On the maximum zone-centre phonon frequency without LO shift and lattice parameter a of crystals of space group P-3m1 that contain nitrogen

The table lists the maximum zone-centre phonon frequency without LO shift and lattice parameter a of 12 crystals of space group P-3m1 that contain nitrogen, calculated with r2SCAN in VASP.

```
crystal     max. phonon at Γ, no LO shift (cm⁻¹)   a (Å)
Mg2PbN2                                      476  3.5899
Mg2CdN2                                      513  3.5147
SrMg2N2                                      514  3.6103
CaMg2N2                                      521  3.5301
TiMoN2                                       593  2.8617
YInN2                                        596  3.3977
Y3Sc2InN6                                    611  3.3599
Sc2InN3                                      632  3.2391
Sc2AlN3                                      718  3.0916
Hf2CN                                        720  3.1784
Ti2CN                                        744  2.9820
Sc2Al3InN6                                   759  3.0514
```

The smallest lattice parameter a in the table belonged to TiMoN2 (2.8617 Å), the largest to SrMg2N2 (3.6103 Å). A larger lattice parameter a tended to go with a lower maximum zone-centre phonon frequency without LO shift. A counterexample was Hf2CN compared with TiMoN2. Its lattice parameter a of 3.1784 Å exceeded the 2.8617 Å of TiMoN2, but its maximum zone-centre phonon frequency without LO shift of 720 cm⁻¹ was higher than the 593 cm⁻¹ of TiMoN2. Averaged over the 4 crystals that contain magnesium, the lattice parameter a was 3.5613 Å, compared with 3.1452 Å for the others.